Below are the mean nearest-neighbour distance and formation energy of 15 crystals that contain titanium. They were calculated, not measured. The method was SevenNet-l3i5, and the program was SevenNet. The mean atomic mass is not a result of the calculations. It follows from the formula. Whether all of these crystals can be made is not settled by calculations of this kind. Some are known only on paper.

| crystal | structure | mean atomic mass (u) | mean nearest-neighbour distance (Å) | formation energy (eV/atom) |
|---|---|---|---|---|
| ZrTiSn2O6 | Pmm2 | 47.3 | 2.003 | −2.310 |
| TiNb3O8 | C2/m | 37.9 | 2.029 | −2.550 |
| NaTi2O4 | Pnma | 26.1 | 2.059 | −2.756 |
| TiTaC | P3m1 | 80.3 | 2.143 | −0.668 |
| Ba2TiSnO6 | Amm2 | 53.7 | 2.145 | −2.646 |
| TiV3Mn4B4 | Amm2 | 38.6 | 2.153 | −0.527 |
| Zr2Ti2C3N | R-3m | 41.0 | 2.227 | −1.051 |
| ZrTiC2 | P4/mmm | 40.8 | 2.269 | −0.783 |
| TiCrCo2Sb2 | R3m | 76.9 | 2.523 | −0.318 |
| Ti2TaSi4Ge2 | P2 | 59.4 | 2.558 | −0.482 |
| TiAl2Ni | P3m1 | 40.1 | 2.570 | −0.246 |
| TiTaSi2Ge2 | F222 | 71.7 | 2.606 | −0.419 |
| TiAgRu2 | Heusler | 89.5 | 2.714 | 0.062 |
| Ti2Sn | P6_3/mmc | 71.5 | 2.769 | −0.364 |
| Ti3In | P6_3/mmc | 64.6 | 2.929 | −0.175 |

Crystals with a larger mean nearest-neighbour distance mostly have a higher formation energy as well. NaTi2O4 does not fit this pattern when set beside ZrTiSn2O6. Its mean nearest-neighbour distance is larger, 2.059 Å against 2.003 Å. Its formation energy is lower, −2.756 eV/atom against −2.310 eV/atom.